Using Quantum ESPRESSO 7.5 with revPBE, the volume per atom and band gap were calculated for 9 crystals that contain lead, and the results are collected below. Unlike the other columns, the mean atomic mass is determined by the formula alone.

| crystal | structure | volume per atom (Å³) | band gap (eV) | mean atomic mass (u) |
|---|---|---|---|---|
| TlPb2 | P6/mmm | 32.993 | 0.0 | 206 |
| La2AlPtPb2 | Imm2 | 28.587 | 0.0 | 152 |
| SrRu2PbO6 | Amm2 | 12.785 | 0.0 | 59 |
| Ba2TiPbO6 | Amm2 | 15.569 | 0.5 | 63 |
| FePb2H6 | Fm-3m | 11.630 | 0.8 | 53 |
| SnPbO3 | cubic perovskite | 14.257 | 0.9 | 75 |
| PbTiO3 | P4mm | 14.716 | 2.1 | 61 |
| PbZrO3 | cubic perovskite | 14.882 | 2.4 | 69 |
| HfPbO3 | cubic perovskite | 14.663 | 2.4 | 87 |

Of all entries, the volume per atom is largest for TlPb2, at 32.993 Å³, and smallest for FePb2H6, at 11.630 Å³. In general, the volume per atom is larger where the mean atomic mass is higher, although the trend is not strict. The tendency does not hold for HfPbO3 and Ba2TiPbO6. Although HfPbO3 has a higher mean atomic mass (87 u, against 63 u for Ba2TiPbO6), its volume per atom of 14.663 Å³ is smaller than the 15.569 Å³ of Ba2TiPbO6. For the 6 crystals that contain oxygen, the volume per atom averages 14.479 Å³. The remaining crystals average 24.403 Å³.